# Crystals that contain selenium: band gaps

The following table gathers calculated band gaps for 12 crystals that contain selenium. The calculations were performed in PySCF 2.15.1 at the LDA level. The geometries used here are those obtained from an earlier relaxation with rVV10. The column giving the mean atomic mass is derived from the formula, not from the calculations.

| crystal | structure | band gap (eV) | mean atomic mass (u) |
|---|---|---|---|
| WTeSe | P6_3mc | 0.768 | 130.1 |
| WMo3Se6S2 | P3m1 | 0.475 | 84.1 |
| Zn3SnTeSe3 | Pm | 0.672 | 84.9 |
| Ge4Sn2Pb2SeS7 | Cm | 0.859 | 77.9 |
| Ta3WTe4Se4 | P3m1 | 0.000 | 129.4 |
| ReMoSe4 | P-6m2 | 0.000 | 99.7 |
| Ge2SeS | Pmc2_1 | 0.995 | 64.1 |
| PtSnSe4 | P2/m | 0.000 | 104.9 |
| WSe2 | P6_3/mmc | 0.954 | 113.9 |
| Al2Ge2Se5 | P-3m1 | 0.000 | 66.0 |
| W3MoSe8 | P-6m2 | 0.855 | 106.6 |
| NbWSe4 | P-6m2 | 0.000 | 98.8 |

The band gap does not appear to follow the mean atomic mass in any consistent way here.